# Computed bulk modulus, longitudinal speed of sound and Poisson's ratio across crystals of space group P4/nmm

The bulk modulus, longitudinal speed of sound and Poisson's ratio of 9 crystals of space group P4/nmm follow, all computed in the unnamed code with PBEsol.

```
crystal   bulk modulus (GPa)  longitudinal speed of sound (km/s)  Poisson's ratio
Gd2BiN                    72                               3.489             0.30
ThSbSe                    88                               3.902             0.30
ThNCl                     94                               4.342             0.29
ThAl2Au2                 127                               4.134             0.32
WSiAs                    185                               5.347             0.30
TiInN2                   211                               7.336             0.24
HfNbC2                   282                               7.276             0.20
HfTaC2                   295                               6.528             0.20
NbRuN                    308                               7.249             0.28
```

Crystals that contain thorium (3 in the table) average 0.30 in Poisson's ratio, against 0.25 for the others. A higher Poisson's ratio mostly comes with a lower longitudinal speed of sound. Not every pair follows the rule. The Poisson's ratio of ThAl2Au2 is higher than that of Gd2BiN, 0.32 against 0.30, yet its longitudinal speed of sound, 4.134 km/s, is higher than that of Gd2BiN, 3.489 km/s.